Table of formation energy, effective electron mass and volume per atom for crystals that contain boron

For 20 crystals that contain boron, r2SCAN calculations in VASP 6.6.1 yield the formation energy, effective electron mass and volume per atom shown in the table. The mean atomic mass does not come from the calculations. It follows directly from the formula.

| crystal | structure | formation energy (eV/atom) | electron mass (mₑ) | mean atomic mass (u) | volume per atom (Å³) |
|---|---|---|---|---|---|
| Al2Ga3In4BSb10 | C2 | -0.12 | 0.032 | 98 | 30.2 |
| AlAg2BSe4 | I-4 | -0.43 | 0.157 | 71 | 21.8 |
| Sc3Al3In5BN12 | P31m | -0.89 | 0.203 | 40 | 13.0 |
| Ga5BN6 | R3 | -0.66 | 0.230 | 37 | 10.3 |
| Y3Sc2BN6 | P3m1 | -1.36 | 0.283 | 38 | 12.0 |
| Si2BP | I-42d | -0.21 | 0.299 | 24 | 15.2 |
| GaB2Sb2As | Imm2 | 0.11 | 0.306 | 68 | 19.6 |
| YSc2BN4 | Pmmm | -1.06 | 0.310 | 31 | 11.0 |
| InB4Sb4P | I-4 | 0.29 | 0.361 | 68 | 19.1 |
| AlInB2N4 | Pm | -0.75 | 0.370 | 27 | 10.3 |
| Sr2HgB2O6 | R-3m | -2.48 | 0.382 | 45 | 13.2 |
| Ga2B3P2N3 | Cm | -0.41 | 0.412 | 28 | 10.3 |
| AlInB2N4 | P3m1 | -0.51 | 0.515 | 27 | 9.3 |
| BPO4 | I-4 | -2.53 | 0.556 | 18 | 10.5 |
| GaSnBO4 | Pnma | -2.12 | 0.786 | 38 | 12.1 |
| RbBSe3 | P2_1/c | -0.67 | 1.031 | 67 | 27.7 |
| YScB4N6 | Cm | -1.33 | 1.115 | 22 | 8.3 |
| ScB3N4 | Cm | -1.09 | 1.119 | 17 | 8.6 |
| Na3BSe2S | Cc | -1.03 | 1.417 | 39 | 22.5 |
| ScB4N5 | R3m | -0.96 | 2.748 | 16 | 7.2 |

Al2Ga3In4BSb10 tops the table in volume per atom with 30.2 Å³. ScB4N5 sits at the bottom with 7.2 Å³. In general, where the mean atomic mass is higher, the volume per atom is larger too.

Ga5BN6 and Si2BP go the other way. Ga5BN6 has the higher mean atomic mass, 37 u against 24 u, and still its volume per atom is smaller, 10.3 Å³ against 15.2 Å³. Crystals that contain selenium, 3 in all, average 24.0 Å³ in volume per atom, against 13.0 Å³ for the remainder. Calculations like these leave open whether every listed crystal can be made, and some exist only on paper.